Below you will find 9 crystals of space group P-4m2. Their band gaps were calculated with HSE03, and the unnamed code was the program used. As a preparation step, all crystal structures were relaxed with r2SCAN. The column with the mean atomic mass is worked out from the formula and is not an output of the calculations.

```
crystal     mean atomic mass (u)  band gap (eV)
HfTiTe4                   122.79            0.0
ZrTiCo2Bi2                112.49            1.1
ZrTiCo2Sb2                 83.41            1.3
ZrTiCo2As2                 67.80            1.5
Si3Ge4Sn                   61.69            0.6
HfTiS4                     59.10            0.9
ZrTiCo2P2                  53.15            1.6
HfTiO4                     48.39            3.7
GeC3                       27.17            2.2
```

Next, compare mean atomic mass and band gap. In this table, a higher mean atomic mass usually goes along with a smaller band gap. Not every pair follows it. Compare ZrTiCo2Bi2 and Si3Ge4Sn: the mean atomic mass of ZrTiCo2Bi2 is 112.49 u, that of Si3Ge4Sn is 61.69 u, but for the band gap we find 1.1 eV for ZrTiCo2Bi2 and 0.6 eV for Si3Ge4Sn, so the band gap of ZrTiCo2Bi2 is larger. Consider the series ZrTiCo2P2 1.6 eV, ZrTiCo2As2 1.5 eV, ZrTiCo2Sb2 1.3 eV, ZrTiCo2Bi2 1.1 eV. From one crystal to the next, a single element is replaced by the one below it in the same group, and each time the band gap decreases. The largest band gap belongs to HfTiO4, at 3.7 eV. At the other end sits HfTiTe4, whose band gap of 0.0 eV is the smallest in the table.